# Results for oxygen vacancies: maximum shift of a host atom and gap between filled and empty levels

Calculated maximum shift of a host atom and gap between filled and empty levels for 8 oxygen vacancies are tabulated here. Method: LDA, program: VASP 6.6.1.

```json
[
  {"crystal": "SiO2", "crystal structure": "P4_32_12", "defect": "O vacancy, cell of 23 atoms", "max. shift of a host atom (Å)": 0.978, "gap between filled and empty levels (eV)": 5.448},
  {"crystal": "YScSi2O7", "crystal structure": "C2", "defect": "O vacancy (site 3 of 4), cell of 32 atoms", "max. shift of a host atom (Å)": 0.307, "gap between filled and empty levels (eV)": 3.849},
  {"crystal": "ScInCu2O4", "crystal structure": "P-3m1", "defect": "O vacancy (site 2 of 2), cell of 31 atoms", "max. shift of a host atom (Å)": 0.328, "gap between filled and empty levels (eV)": 1.535},
  {"crystal": "Ta2O5", "crystal structure": "Cm", "defect": "O vacancy (site 8 of 11), cell of 41 atoms", "max. shift of a host atom (Å)": 0.168, "gap between filled and empty levels (eV)": 1.352},
  {"crystal": "Mg2PtO4", "crystal structure": "Imma", "defect": "O vacancy (next to 2 Mg and 2 Pt), cell of 27 atoms", "max. shift of a host atom (Å)": 0.100, "gap between filled and empty levels (eV)": 0.585},
  {"crystal": "TaNbO5", "crystal structure": "Pm", "defect": "O vacancy (next to 2 Nb and 1 Ta), cell of 27 atoms", "max. shift of a host atom (Å)": 0.242, "gap between filled and empty levels (eV)": 0.209},
  {"crystal": "Ba2CaWO6", "crystal structure": "I4/m", "defect": "O vacancy (4-fold site), cell of 29 atoms", "max. shift of a host atom (Å)": 0.269, "gap between filled and empty levels (eV)": 0.000},
  {"crystal": "PbTiO3", "crystal structure": "P4mm", "defect": "O vacancy (next to 2 Ti), cell of 29 atoms", "max. shift of a host atom (Å)": 0.134, "gap between filled and empty levels (eV)": 0.000}
]
```

Crystals with a larger maximum shift of a host atom mostly have a larger gap between filled and empty levels. The O vacancy in Ba2CaWO6 and the O vacancy in Mg2PtO4 run against this: the O vacancy in Ba2CaWO6 has the larger maximum shift of a host atom (0.269 Å against 0.100 Å), yet its gap between filled and empty levels is smaller, 0.000 eV against 0.585 eV.